Below are 13 point defects in crystals that contain tin with their distance to the site's neighbours and change in volume per atom. All values are calculated: GFN1-xTB, run in tblite 0.8.0.

```
crystal    crystal structure                                                               defect  mean distance to neighbours (Å)  change in volume (%)
SiSn                   P-6m2                                                             12.5% Pb                           2.7482                 0.487
SiGe4Sn3                P3m1                                                             6.25% Sb                           2.7454                 1.068
Si3Ge4Sn                  Cm                                           Bi-doped, cell of 32 atoms                           2.6998                 1.613
SiGe5Sn2                P3m1                                                             12.5% In                           2.6730                -0.616
Si7Sn                    R3m                                           Bi-doped, cell of 32 atoms                           2.6580                 0.428
Ge5Sn7                  Pmm2                                                               20% As                           2.5700                -1.047
SiGeSn                  P3m1                                                               25% Ga                           2.5488                -1.407
Si2Ge3Sn                  Cm                                                               25% Al                           2.5053                 0.992
Si2Sn                   F222  As-doped, +1.6% biaxial strain in the (110) plane, cell of 30 atoms                           2.4872                -0.026
Si3Ge3Sn2               P3m1                                                             16.7% As                           2.4590                 0.464
Si5Sn3                   R3m  P-doped, +1.6% biaxial strain in the (0001) plane, cell of 32 atoms                           2.4507                -0.647
Si5Ge3Sn2                R3m                                                               20% Mn                           2.4264               -14.687
Si2GeSn                 Pmm2                     12.5% B, +1.5% biaxial strain in the (001) plane                           2.1925                -3.468
```

A larger distance to the site's neighbours tends to go with a larger change in volume per atom, though not in every case. SiGe5Sn2 with 12.5% In and Si2Ge3Sn with 25% Al go against this. SiGe5Sn2 with 12.5% In has the larger distance to the site's neighbours (2.6730 Å against 2.5053 Å), yet its change in volume per atom is smaller: -0.616 % against 0.992 %. Of all entries, SiSn with 12.5% Pb has the largest distance to the site's neighbours (2.7482 Å) and Si2GeSn with 12.5% B the smallest (2.1925 Å).